# The maximum zone-centre phonon frequency without LO shift and lattice parameter a of crystals of space group Imm2 that contain phosphorus

I ran PBE calculations in the unnamed plane-wave code for 9 crystals of space group Imm2 that contain phosphorus, and the table gives the maximum zone-centre phonon frequency without LO shift and lattice parameter a that came out of them.

| crystal | max. phonon at Γ, no LO shift (cm⁻¹) | a (Å) |
|---|---|---|
| Ga3Bi2P | 314.95 | 4.31 |
| GaIn2As2P | 306.59 | 4.20 |
| AlIn2As2P | 365.00 | 4.19 |
| Al2GaAs2P | 413.64 | 4.00 |
| Ga5AsP4 | 366.49 | 3.93 |
| Al5AsP4 | 435.60 | 3.93 |
| AlGa2P3 | 423.77 | 3.90 |
| Al4GaP5 | 439.20 | 3.90 |
| TaNbAsP | 371.43 | 3.37 |

On the whole, the lattice parameter a is smaller where the maximum zone-centre phonon frequency without LO shift is higher, though not in every case. The tendency does not hold for Al5AsP4 and TaNbAsP. The maximum zone-centre phonon frequency without LO shift of Al5AsP4 is 435.60 cm⁻¹ and that of TaNbAsP is 371.43 cm⁻¹, but the lattice parameter a of Al5AsP4, 3.93 Å, is larger than the 3.37 Å of TaNbAsP. The mean maximum zone-centre phonon frequency without LO shift is 415.44 cm⁻¹ for the 5 crystals that contain aluminium and 339.87 cm⁻¹ for all other crystals here.